Below are the density of states near the Fermi level, Fermi velocity and net spin moment per atom for 7 crystals of two elements, calculated with LDA+SOC as implemented in Elk. These calculations start from structures that had already been relaxed with PBEsol.

| crystal | structure | DOS within 0.2 eV of the Fermi level (states/eV per atom) | mean Fermi velocity (×10⁵ m/s) | net moment per atom (μB) |
|---|---|---|---|---|
| MnZn3 | Cu3Au type | 0.541 | 4.07 | 0.519 |
| MnBi | NiAs type | 0.611 | 3.84 | 1.659 |
| FeB2 | P6/mmm | 0.685 | 3.21 | 0.181 |
| MnNi | CsCl type | 0.864 | 2.76 | 2.111 |
| ThGd | CsCl type | 2.266 | 2.47 | 3.529 |
| MnSb | NiAs type | 1.010 | 2.09 | 1.304 |
| ThDy | CsCl type | 5.587 | 0.98 | 2.197 |

There is a general tendency for the density of states near the Fermi level to be higher where the net spin moment per atom is larger, with some exceptions. One pair that goes against the trend is MnZn3 and FeB2. The net spin moment per atom is 0.519 μB for MnZn3 and 0.181 μB for FeB2, while the density of states near the Fermi level is 0.541 states/eV per atom and 0.685 states/eV per atom, so the density of states near the Fermi level of MnZn3 is lower despite its larger net spin moment per atom. ThGd has the largest net spin moment per atom in the table at 3.529 μB, while FeB2 has the smallest at 0.181 μB.